The table lists the calculated density and lattice parameter a of 12 crystals with the zinc-blende structure, obtained with optB88-vdW in CP2K 2026.2. Mean atomic mass is fixed by the formula and needs no calculation.

```
crystal,density (g/cm³),mean atomic mass (u),a (Å)
AlN,3.215,20.49,4.391
TiN,4.232,30.94,4.597
HfN,10.923,96.25,4.892
InN,6.555,64.41,5.073
CdO,6.290,64.20,5.138
SnO,5.234,67.35,5.550
TiGe,3.989,60.25,5.854
ZnTe,5.345,96.49,6.213
GeSn,5.161,95.67,6.268
CdTe,5.434,120.00,6.645
HgTe,7.221,164.09,6.708
InBi,6.581,161.90,6.888
```

Of the crystals listed, InBi has the largest lattice parameter a (6.888 Å) and AlN the smallest lattice parameter a (4.391 Å). Crystals with a larger lattice parameter a generally have a higher mean atomic mass. Although the lattice parameter a of TiGe is larger than that of HfN (5.854 Å against 4.892 Å), its mean atomic mass is lower (60.25 u against 96.25 u).